Calculations with PBEsol, carried out in VASP 6.6.1, provide the density of states near the Fermi level and maximum atomic spin moment of the 8 silver-doped crystals listed below.

| crystal | crystal structure | defect | DOS within 0.4 eV of the Fermi level (states/eV per atom) | max. spin moment of an atom (μB) |
|---|---|---|---|---|
| Mg2VO4 | spinel | Ag-doped, cell of 28 atoms | 0.34 | 0.888 |
| Fe3Ni | Fm-3m | Ag-doped, cell of 32 atoms | 1.09 | 2.664 |
| MnPd | CsCl type | Ag-doped, cell of 32 atoms | 0.67 | 3.786 |
| MnNi9Pt2 | Cmmm | Ag-doped, cell of 24 atoms | 1.34 | 3.203 |
| Al2CuO4 | spinel | Ag-doped, cell of 28 atoms | 0.50 | 0.686 |
| CsCoCl3 | P6_3/mmc | Ag-doped, cell of 30 atoms | 0.67 | 2.525 |
| Co | Fd-3m | Ag-doped, cell of 24 atoms | 1.23 | 1.774 |
| CaNi4O8 | R-3m | Ag-doped, cell of 26 atoms | 0.55 | 1.092 |

A tendency is apparent: where the maximum atomic spin moment is larger, the density of states near the Fermi level is usually higher as well. This does not hold for Ag-doped MnPd and Ag-doped Co. The maximum atomic spin moment is 3.786 μB for Ag-doped MnPd and 1.774 μB for Ag-doped Co, whereas the density of states near the Fermi level is 0.67 states/eV per atom for Ag-doped MnPd and 1.23 states/eV per atom for Ag-doped Co, so that the density of states near the Fermi level of Ag-doped MnPd is lower. The density of states near the Fermi level ranges from 0.34 states/eV per atom for Ag-doped Mg2VO4 to 1.34 states/eV per atom for Ag-doped MnNi9Pt2. For the 3 crystals in the table that contain oxygen, the mean density of states near the Fermi level amounts to 0.46 states/eV per atom. The remaining crystals average 1.00 states/eV per atom.